### Crystals of space group R-3m and their calculated volume per atom and minimum direct gap

This table contains the volume per atom and minimum direct gap of 10 crystals of space group R-3m. All values were obtained from calculations with r2SCAN+D3(BJ) in VASP.

```json
[
  {"crystal": "B4C3", "volume per atom (Å³)": 6.3, "minimum direct gap (eV)": 2.8},
  {"crystal": "BP", "volume per atom (Å³)": 11.5, "minimum direct gap (eV)": 2.8},
  {"crystal": "KNaF2", "volume per atom (Å³)": 14.9, "minimum direct gap (eV)": 7.1},
  {"crystal": "BSe", "volume per atom (Å³)": 16.2, "minimum direct gap (eV)": 3.3},
  {"crystal": "LiSbSe2", "volume per atom (Å³)": 22.5, "minimum direct gap (eV)": 0.9},
  {"crystal": "P2Te2S", "volume per atom (Å³)": 23.1, "minimum direct gap (eV)": 0.8},
  {"crystal": "HfSe2", "volume per atom (Å³)": 25.7, "minimum direct gap (eV)": 1.8},
  {"crystal": "LiSbTe2", "volume per atom (Å³)": 27.8, "minimum direct gap (eV)": 1.0},
  {"crystal": "Cs2O", "volume per atom (Å³)": 32.9, "minimum direct gap (eV)": 2.1},
  {"crystal": "InTe", "volume per atom (Å³)": 36.1, "minimum direct gap (eV)": 0.7}
]
```

The volume per atom ranges from 6.3 Å³ for B4C3 to 36.1 Å³ for InTe. As a general tendency, rather than a rule, the crystals with a larger volume per atom are those with a smaller minimum direct gap.

Cs2O departs from this tendency: its volume per atom is larger than that of LiSbSe2 (32.9 Å³ against 22.5 Å³), yet its minimum direct gap is larger (2.1 eV against 0.9 eV). Another case of this kind concerns KNaF2 and B4C3. Of the two, KNaF2 has the larger volume per atom, 14.9 Å³ as opposed to 6.3 Å³, whereas its minimum direct gap is larger: 7.1 eV against 2.8 eV for B4C3.